Elastic constant C12, maximum zone-centre phonon frequency without LO shift and longitudinal speed of sound for crystals of space group P6_3mc

The table lists elastic constant C12, maximum zone-centre phonon frequency without LO shift and longitudinal speed of sound for 8 crystals of space group P6_3mc, calculated with PET-OMAD-S in UPET.

| crystal | C12 (GPa) | max. phonon at Γ, no LO shift (cm⁻¹) | longitudinal speed of sound (km/s) |
|---|---|---|---|
| TaGaC2 | 143.5 | 806 | 5.35 |
| NbInC2 | 139.6 | 805 | 5.57 |
| MoSiC2 | 139.3 | 782 | 7.63 |
| Mg2Pt3O8 | 133.3 | 651 | 4.98 |
| Li6ZnS4 | 42.1 | 457 | 5.02 |
| LiLaGe | 35.0 | 377 | 4.10 |
| ZnS | 58.5 | 336 | 5.38 |
| ZnHgS2 | 50.2 | 327 | 3.93 |

TaGaC2 has the highest elastic constant C12 in the table, 143.5 GPa, and LiLaGe the lowest, 35.0 GPa. The elastic constant C12 and the maximum zone-centre phonon frequency without LO shift tend to rise together: a higher elastic constant C12 mostly comes with a higher maximum zone-centre phonon frequency without LO shift. An exception: ZnS has a higher elastic constant C12 than Li6ZnS4 (58.5 GPa against 42.1 GPa), while its maximum zone-centre phonon frequency without LO shift is lower (336 cm⁻¹ against 457 cm⁻¹). Among the 3 crystals that contain carbon, the mean elastic constant C12 is 140.8 GPa. Among the others it is 63.8 GPa.